Band gap, volume per atom and density of crystals that contain thallium

We now look at 10 crystals that contain thallium. Their band gap, volume per atom and density, as given below, come from r2SCAN calculations carried out in VASP 6.6.1.

| crystal | structure | band gap (eV) | volume per atom (Å³) | density (g/cm³) |
|---|---|---|---|---|
| TlBO3 | R-3c | 1.176 | 11.6 | 7.56 |
| TlBiSe2 | I4/mcm | 0.467 | 30.7 | 7.73 |
| MgZrTlIr | F-43m | 0.791 | 18.3 | 11.62 |
| ScAlTl2F8 | I4/mmm | 4.810 | 15.7 | 5.57 |
| Tl3SiF7 | P4/mbm | 3.937 | 16.4 | 7.12 |
| Zr3Tl | Pm-3n | 0.000 | 22.5 | 8.80 |
| RbTlO2 | R-3m | 1.269 | 16.9 | 7.92 |
| Ba3Tl2O6 | I4/mmm | 0.000 | 18.5 | 7.49 |
| LuTlS2 | R-3m | 1.461 | 25.1 | 7.34 |
| Tl6Br5Cl | C2/m | 2.325 | 31.3 | 7.34 |

There is a general tendency for the density to be lower in crystals whose band gap is larger. Compare RbTlO2 with Ba3Tl2O6. Although the band gap of RbTlO2 (1.269 eV) is larger than that of Ba3Tl2O6 (0.000 eV), the density of RbTlO2 (7.92 g/cm³) is higher than that of Ba3Tl2O6 (7.49 g/cm³). For the density, the two extremes are MgZrTlIr, at 11.62 g/cm³, and ScAlTl2F8, at 5.57 g/cm³.